This report covers 9 crystals that contain iridium. For each of them I calculated the elastic constant C33, volume per atom and elastic constant C44 with PET-OMat-S in UPET, and the table gives the values.

| crystal | C33 (GPa) | volume per atom (Å³) | C44 (GPa) |
|---|---|---|---|
| Ni2PtIrSi2 (P3m1) | 161.96 | 13.42 | 48 |
| MnNi5Ir6 (P4/mmm) | 328.86 | 12.74 | 174 |
| Co7Ir3 (P3m1) | 349.40 | 12.25 | 91 |
| NiIrRu (P3m1) | 480.44 | 13.24 | 119 |
| Co3Ni2Ir (P-3m1) | 389.42 | 11.75 | 92 |
| NiIrRuGe (P4mm) | 295.35 | 13.40 | 80 |
| Al4CoNiIr2 (P4/mmm) | 277.02 | 12.94 | 123 |
| KGdIr2Se6 (P4/mmm) | 140.95 | 23.83 | 12 |
| MnGa2Ir (P4/mmm) | 138.81 | 14.09 | 57 |

The volume per atom ranges from 11.75 Å³ for Co3Ni2Ir to 23.83 Å³ for KGdIr2Se6. On the whole, a smaller volume per atom is mostly found in the crystals whose elastic constant C33 is higher. The trend fails for NiIrRu and MnNi5Ir6. NiIrRu leads in elastic constant C33, 480.44 GPa to 328.86 GPa, and yet its volume per atom of 13.24 Å³ is larger than the 12.74 Å³ of MnNi5Ir6. The mean volume per atom differs between the two groups, at 12.91 Å³ for the 6 crystals that contain nickel and 16.72 Å³ for all others. KGdIr2Se6 and MnGa2Ir have nearly the same elastic constant C33 (140.95 GPa and 138.81 GPa), yet their volume per atom differs clearly, at 23.83 Å³ against 14.09 Å³.